### Calculated volume per atom and c-axis lattice thermal conductivity at 300 K for crystals that contain tellurium

Each row is one of 8 crystals that contain tellurium, with its calculated volume per atom and c-axis lattice thermal conductivity at 300 K. The method was r2SCAN, and the program was the unnamed code.

```
crystal    structure  volume per atom (Å³)  c-axis lattice thermal conductivity at 300 K (W/(m K))
Mg2TeSe        I-42d                29.811                                                    10.9
Zn3Te2S         P3m1                25.487                                                     7.6
ZnCd3Te4        P3m1                33.580                                                     3.9
Mg2Cd3Te5        R3m                34.675                                                     3.8
Cd3HgTe4        P3m1                35.347                                                     1.6
MgHgTe2         P3m1                34.674                                                     1.6
HgTe        wurtzite                35.564                                                     0.9
SnPb6Te7        R-3m                34.516                                                     0.9
```

The crystals that contain mercury, 3 of them, have a mean c-axis lattice thermal conductivity at 300 K of 1.4 W/(m K). For those that do not, it is 5.4 W/(m K). Where the c-axis lattice thermal conductivity at 300 K is higher, the volume per atom is mostly smaller. Mg2Cd3Te5 breaks the tendency. With 3.8 W/(m K), its c-axis lattice thermal conductivity at 300 K is higher than the 0.9 W/(m K) of SnPb6Te7. Its volume per atom of 34.675 Å³ is larger than the 34.516 Å³ of SnPb6Te7.